The c-axis phonon-limited resistivity at 300 K, maximum zone-centre phonon frequency without LO shift, c-axis product of resistivity and mean free path and electron–phonon coupling constant of crystals of space group I4/mmm from calculation

For 12 crystals of space group I4/mmm, the c-axis phonon-limited resistivity at 300 K, maximum zone-centre phonon frequency without LO shift, c-axis product of resistivity and mean free path and electron–phonon coupling constant listed in the table are results of calculations carried out with the unnamed plane-wave code at the r2SCAN level.

```json
[
  {"crystal": "BaRu2As2", "c-axis phonon-limited resistivity at 300 K (μΩ cm)": 41, "max. phonon at Γ, no LO shift (cm⁻¹)": 278.5, "c-axis product of resistivity and mean free path (×10⁻¹⁶ Ω m²)": 38.1, "electron–phonon coupling λ": 0.2},
  {"crystal": "Ti2Cu", "c-axis phonon-limited resistivity at 300 K (μΩ cm)": 28, "max. phonon at Γ, no LO shift (cm⁻¹)": 298.9, "c-axis product of resistivity and mean free path (×10⁻¹⁶ Ω m²)": 21.4, "electron–phonon coupling λ": 0.3},
  {"crystal": "HfH2", "c-axis phonon-limited resistivity at 300 K (μΩ cm)": 13, "max. phonon at Γ, no LO shift (cm⁻¹)": 1412.4, "c-axis product of resistivity and mean free path (×10⁻¹⁶ Ω m²)": 18.5, "electron–phonon coupling λ": 0.2},
  {"crystal": "TiMo2", "c-axis phonon-limited resistivity at 300 K (μΩ cm)": 19, "max. phonon at Γ, no LO shift (cm⁻¹)": 274.0, "c-axis product of resistivity and mean free path (×10⁻¹⁶ Ω m²)": 14.8, "electron–phonon coupling λ": 0.3},
  {"crystal": "Ti2Pd", "c-axis phonon-limited resistivity at 300 K (μΩ cm)": 20, "max. phonon at Γ, no LO shift (cm⁻¹)": 316.6, "c-axis product of resistivity and mean free path (×10⁻¹⁶ Ω m²)": 14.4, "electron–phonon coupling λ": 0.3},
  {"crystal": "CuPd2", "c-axis phonon-limited resistivity at 300 K (μΩ cm)": 6, "max. phonon at Γ, no LO shift (cm⁻¹)": 220.4, "c-axis product of resistivity and mean free path (×10⁻¹⁶ Ω m²)": 10.4, "electron–phonon coupling λ": 0.2},
  {"crystal": "Ta2Mo3", "c-axis phonon-limited resistivity at 300 K (μΩ cm)": 7, "max. phonon at Γ, no LO shift (cm⁻¹)": 266.5, "c-axis product of resistivity and mean free path (×10⁻¹⁶ Ω m²)": 9.1, "electron–phonon coupling λ": 0.3},
  {"crystal": "NiCu2", "c-axis phonon-limited resistivity at 300 K (μΩ cm)": 3, "max. phonon at Γ, no LO shift (cm⁻¹)": 257.0, "c-axis product of resistivity and mean free path (×10⁻¹⁶ Ω m²)": 8.6, "electron–phonon coupling λ": 0.1},
  {"crystal": "W2Mo3", "c-axis phonon-limited resistivity at 300 K (μΩ cm)": 6, "max. phonon at Γ, no LO shift (cm⁻¹)": 249.4, "c-axis product of resistivity and mean free path (×10⁻¹⁶ Ω m²)": 7.9, "electron–phonon coupling λ": 0.4},
  {"crystal": "Cu3Pd", "c-axis phonon-limited resistivity at 300 K (μΩ cm)": 2, "max. phonon at Γ, no LO shift (cm⁻¹)": 244.4, "c-axis product of resistivity and mean free path (×10⁻¹⁶ Ω m²)": 7.8, "electron–phonon coupling λ": 0.1},
  {"crystal": "WMo2", "c-axis phonon-limited resistivity at 300 K (μΩ cm)": 6, "max. phonon at Γ, no LO shift (cm⁻¹)": 267.4, "c-axis product of resistivity and mean free path (×10⁻¹⁶ Ω m²)": 6.7, "electron–phonon coupling λ": 0.4},
  {"crystal": "InNi2Cu", "c-axis phonon-limited resistivity at 300 K (μΩ cm)": 3, "max. phonon at Γ, no LO shift (cm⁻¹)": 249.2, "c-axis product of resistivity and mean free path (×10⁻¹⁶ Ω m²)": 6.6, "electron–phonon coupling λ": 0.1}
]
```

On the whole, the c-axis phonon-limited resistivity at 300 K and the maximum zone-centre phonon frequency without LO shift rise together: where the c-axis phonon-limited resistivity at 300 K is higher, the maximum zone-centre phonon frequency without LO shift is usually higher too. One pair that goes against it is BaRu2As2 and HfH2. Although BaRu2As2 has the higher c-axis phonon-limited resistivity at 300 K, 41 μΩ cm compared with 13 μΩ cm, its maximum zone-centre phonon frequency without LO shift of 278.5 cm⁻¹ is lower than the 1412.4 cm⁻¹ of HfH2. At one end of the range of maximum zone-centre phonon frequencies without LO shift stands HfH2 with 1412.4 cm⁻¹, at the other CuPd2 with 220.4 cm⁻¹.